**Table of volume per atom, minimum direct gap and density for crystals that contain bismuth**

Calculations with LDA in CP2K gave volume per atom, minimum direct gap and density for 13 crystals that contain bismuth. The table collects the results. The mean atomic mass is not a calculated result. It follows from the formula.

| crystal | structure | volume per atom (Å³) | minimum direct gap (eV) | density (g/cm³) | mean atomic mass (u) |
|---|---|---|---|---|---|
| GeSnBi4Te8 | C2/m | 31.70 | 0.289 | 7.66 | 146.3 |
| AlBi3O6 | R3 | 13.85 | 2.313 | 8.99 | 75.0 |
| BiSbTeSe2 | P2/m | 28.26 | 0.161 | 7.24 | 123.3 |
| BiOF | Fddd | 15.12 | 2.804 | 8.93 | 81.3 |
| BiSeBr | Pnma | 28.36 | 1.495 | 7.18 | 122.6 |
| CdBiClO2 | P2_1/m | 18.13 | 3.051 | 7.12 | 77.8 |
| CuBiSeO | P4/nmm | 16.76 | 0.298 | 9.10 | 91.9 |
| CdBiS2Cl | Pnma | 22.80 | 1.754 | 6.13 | 84.2 |
| ScBiO3 | P4mm | 13.84 | 2.086 | 7.25 | 60.4 |
| Bi2Se3 | Pnma | 27.17 | 0.827 | 8.00 | 131.0 |
| Sc2GaBiO6 | Cm | 11.49 | 2.285 | 6.72 | 46.5 |
| AgBiS2 | R-3m | 20.85 | 0.965 | 7.58 | 95.2 |
| KMgBi | P4/nmm | 31.78 | 0.552 | 4.74 | 90.8 |

The minimum direct gap ranges from 0.161 eV for BiSbTeSe2 to 3.051 eV for CdBiClO2. A larger minimum direct gap mostly goes with a lower mean atomic mass. This is a tendency, not a strict rule. The tendency fails for BiOF and ScBiO3. The minimum direct gap is 2.804 eV for BiOF and 2.086 eV for ScBiO3. The mean atomic mass is 81.3 u for BiOF and 60.4 u for ScBiO3, so that of BiOF is higher.